**Calculated mean nearest-neighbour distance and band gap of films with (101) faces**

The mean nearest-neighbour distance and band gap reported here for 9 films with (101) faces are calculated values. I obtained them with AM05, as implemented in SIESTA, and list them in the table.

| crystal | crystal structure | film | mean nearest-neighbour distance (Å) | band gap (eV) |
|---|---|---|---|---|
| KInTe2(101) | I4/mcm | 11.3 Å | 2.9673 | 1.27 |
| Na4SeS(101) | P4/mmm | 3.8 Å | 2.8428 | 2.57 |
| BaZn2As2(101) | I4/mmm | 11.7 Å | 2.6736 | 0.43 |
| NiRu(101) | P4/mmm | 10.5 Å | 2.4970 | 0.00 |
| SrCo2As2(101) | I4/mmm | 11.3 Å | 2.4293 | 0.00 |
| TaP4(101) | P4/mmm | 5.4 Å | 2.2866 | 0.00 |
| Cu3SeO2(101) | – | 8 Å, Se at the surface | 1.9808 | 0.00 |
| Cu3SO2(101) | – | 8 Å, S at the surface | 1.9537 | 0.00 |
| CuO(101) | – | 8 Å, O at the surface | 1.8650 | 0.00 |

On the whole, the mean nearest-neighbour distance rises with the band gap: where the band gap is larger, the mean nearest-neighbour distance is mostly larger too. An exception is Na4SeS(101): its band gap of 2.57 eV is larger than that of KInTe2(101) (1.27 eV), but its mean nearest-neighbour distance is smaller, 2.8428 Å compared with 2.9673 Å. The calculated mean nearest-neighbour distance is smallest for CuO(101), with 1.8650 Å, and largest for KInTe2(101), with 2.9673 Å.